## Surface energy and mean nearest-neighbour distance of films that contain indium

Using UPET 0.3.1, the surface energy and mean nearest-neighbour distance of the 12 films that contain indium collected in this table were computed with PET-MAD-S 1.6.

```
crystal          crystal structure    film  surface energy (J/m²)  mean nearest-neighbour distance (Å)
GaInN2(010)                 Pmc2_1  11.7 Å                   1.59                                1.980
Al2InSb3(11-20)               P3m1   4.4 Å                   0.49                                2.649
InCuO2(11-20)             P6_3/mmc   8.4 Å                   1.06                                1.896
GaInSb2(11-20)                 R3m   6.6 Å                   0.50                                2.689
InN(11-20)                wurtzite   7.1 Å                   1.47                                2.095
In2Sn(010)                    C2/m   5.0 Å                   0.39                                3.200
Al2In2As3P(010)                 Cm   6.1 Å                   0.72                                2.453
InTlS2(11-20)                 R-3m   5.8 Å                   0.48                                2.628
In4AuIr(11-20)                R-3m   6.9 Å                   0.93                                2.710
Sc5InN6(100)                  C2/m  14.3 Å                   2.96                                2.170
In3Sb2As(010)                 Imm2  13.5 Å                   0.45                                2.702
Al2In(10-10)             CdI2 type  15.9 Å                   0.38                                2.806
```

Moving to entries with a larger mean nearest-neighbour distance, one usually finds that the surface energy is lower. An exception is In4AuIr(11-20): its mean nearest-neighbour distance (2.710 Å) is larger than that of InTlS2(11-20) (2.628 Å), yet its surface energy, 0.93 J/m², is higher than that of InTlS2(11-20) (0.48 J/m²). Another exception concerns Sc5InN6(100) and InCuO2(11-20): Sc5InN6(100) has the larger mean nearest-neighbour distance of the two (2.170 Å versus 1.896 Å), yet its surface energy (2.96 J/m²) is higher than that of InCuO2(11-20) (1.06 J/m²). Among these crystals, In2Sn(010) has the largest mean nearest-neighbour distance, 3.200 Å, and InCuO2(11-20) the smallest mean nearest-neighbour distance, 1.896 Å.